# Volume per atom, Drude plasma energy and product of resistivity and mean free path of crystals with the cubic Laves structure

We calculated the volume per atom, Drude plasma energy and product of resistivity and mean free path of 8 crystals with the cubic Laves structure with PBEsol, using the unnamed plane-wave code. The results are given in the table.

```
crystal  volume per atom (Å³)  Drude plasma energy (eV)  resistivity × mean free path (×10⁻¹⁶ Ω m²)
Li2Mg                  19.655                     6.593                                         9.4
CaIr2                  17.474                     3.606                                        12.0
LuAl2                  18.821                     4.160                                        13.9
LuAu2                  19.766                     5.477                                         9.2
MgAu2                  18.902                     5.158                                        12.9
YNi2                   14.713                     2.846                                        24.4
BaRh2                  19.480                     3.798                                         9.7
LaIr2                  18.569                     2.458                                        31.6
```

Crystals with a larger volume per atom mostly have a higher Drude plasma energy as well. LuAu2 and Li2Mg go against this tendency. The volume per atom of LuAu2 is larger (19.766 Å³ against 19.655 Å³), yet its Drude plasma energy is lower (5.477 eV against 6.593 eV). Of all entries, LuAu2 has the largest volume per atom (19.766 Å³). YNi2 has the smallest (14.713 Å³). Li2Mg and BaRh2 have nearly the same volume per atom, 19.655 Å³ and 19.480 Å³. Their Drude plasma energies differ clearly, 6.593 eV against 3.798 eV.